Aluminium-doped crystals that contain oxygen: substitution energy, change in volume per atom and distance to the site's neighbours

For 12 aluminium-doped crystals that contain oxygen, substitution energy, change in volume per atom and distance to the site's neighbours were calculated with SevenNet-0 using SevenNet. The results are given below.

```
crystal,crystal structure,defect,substitution energy (eV),change in volume (%),mean distance to neighbours (Å)
SnO2,P4_2/mnm,"Al-doped, cell of 24 atoms",-1.9,-2.90,1.9641
GeSnO4,P2/c,"Al-doped, cell of 24 atoms",-2.1,0.18,1.9298
ZrHfGe2O8,I-4m2,"Al-doped, cell of 36 atoms",-1.4,-0.13,1.7662
SiO2,I-42d,"Al-doped, +1% biaxial strain in the (001) plane, cell of 24 atoms",1.9,2.33,1.7440
Mg2SiGeO6,R3,"Al-doped, cell of 40 atoms",0.5,1.35,1.9249
LaSc2RuO6,R3,"Al-doped, cell of 40 atoms",-5.6,-1.10,1.9956
Zn2SiSnO6,R3,"Al-doped, cell of 40 atoms",-2.8,-1.55,1.9897
InCuO2,R-3m,"Al-doped, cell of 28 atoms",-3.3,-4.15,1.9640
HfSiO4,F-43m,"Al-doped, cell of 24 atoms",3.2,-3.46,1.7640
Mg3ZnO4,P2/m,"Al-doped, cell of 32 atoms",-1.3,0.92,1.9753
InGaZnO4,R3m,"Al-doped, cell of 49 atoms",-3.3,-0.15,1.8334
Si2GeO6,C2,"Al-doped, cell of 36 atoms",1.8,1.76,1.7524
```

A higher substitution energy mostly goes with a smaller distance to the site's neighbours in this table. The tendency does not hold for Al-doped Mg3ZnO4 compared with Al-doped InGaZnO4. With substitution energy values of -1.3 eV and -3.3 eV, their distances to the site's neighbours are 1.9753 Å and 1.8334 Å, so the distance to the site's neighbours of Al-doped Mg3ZnO4 is larger. The highest substitution energy in the table belongs to Al-doped HfSiO4 (3.2 eV), the lowest to Al-doped LaSc2RuO6 (-5.6 eV). Of the crystals listed, 5 contain silicon. Their mean substitution energy is 0.9 eV, against -2.7 eV for the others. Conditions: neutral defects, energies relative to the pure elements as the source and sink of atoms.